## Minimum direct gaps of crystals of three elements

Below are the calculated minimum direct gaps of 10 crystals of three elements. The calculations used PBE as implemented in Quantum ESPRESSO. Structural relaxation was carried out in advance with PBEsol, and the values were calculated for those structures. The mean atomic mass in the table comes from the formula of each crystal rather than from the calculations.

| crystal | structure | minimum direct gap (eV) | mean atomic mass (u) |
|---|---|---|---|
| NaSbO3 | R-3 | 3.0 | 38.55 |
| Mg3PCl3 | Pm-3m | 2.4 | 30.03 |
| AlInAs2 | R3m | 0.5 | 72.91 |
| RbBrF6 | R-3 | 4.1 | 34.92 |
| MgCd3O4 | Amm2 | 0.4 | 53.19 |
| KPbCl3 | cubic perovskite | 2.0 | 70.53 |
| CdTiO3 | R-3 | 3.2 | 41.65 |
| WSnO5 | Pmc2_1 | 2.6 | 54.65 |
| Ti3GeO8 | P3 | 3.7 | 28.69 |
| CsPbI3 | cubic perovskite | 1.3 | 144.16 |

Crystals with a larger minimum direct gap tend to have a lower mean atomic mass, though not in every case. A departure from this pattern is seen for CdTiO3 and Mg3PCl3. Their minimum direct gaps are 3.2 eV and 2.4 eV, so CdTiO3 has the larger minimum direct gap, but the mean atomic masses are 41.65 u and 30.03 u, so the mean atomic mass of CdTiO3 is higher. In minimum direct gap, the table spans from MgCd3O4, at 0.4 eV, up to RbBrF6, at 4.1 eV.